**Mean nearest-neighbour distance, band gap and formation energy of crystals of space group Pbam from calculation**

The following table summarizes the mean nearest-neighbour distance, band gap and formation energy calculated for 9 crystals of space group Pbam, where every calculation used PBEsol in Quantum ESPRESSO 7.5.

| crystal | mean nearest-neighbour distance (Å) | band gap (eV) | formation energy (eV/atom) |
|---|---|---|---|
| Mg2SiO4 | 1.87 | 4.569 | −2.7813 |
| Nb2O5 | 1.85 | 2.537 | −2.6366 |
| Ca2SnO4 | 2.16 | 2.849 | −2.5711 |
| K4PbI6 | 3.34 | 3.040 | −1.4040 |
| Cs2HgSe2 | 2.92 | 1.898 | −0.8775 |
| Tl4PbI6 | 3.29 | 1.993 | −0.7846 |
| Nb2Pd3S8 | 2.35 | 0.512 | −0.7744 |
| In4PbI6 | 3.25 | 1.452 | −0.6541 |
| Nb2Pd3Se8 | 2.47 | 0.443 | −0.6376 |

In general, a higher formation energy goes along with a smaller band gap in this set. For K4PbI6 and Nb2O5 the tendency does not hold. With −1.4040 eV/atom, the formation energy of K4PbI6 is higher than the −2.6366 eV/atom of Nb2O5, yet its band gap, 3.040 eV, is larger than 2.537 eV. The largest band gap in the table is found for Mg2SiO4, at 4.569 eV, and the smallest for Nb2Pd3Se8, at 0.443 eV.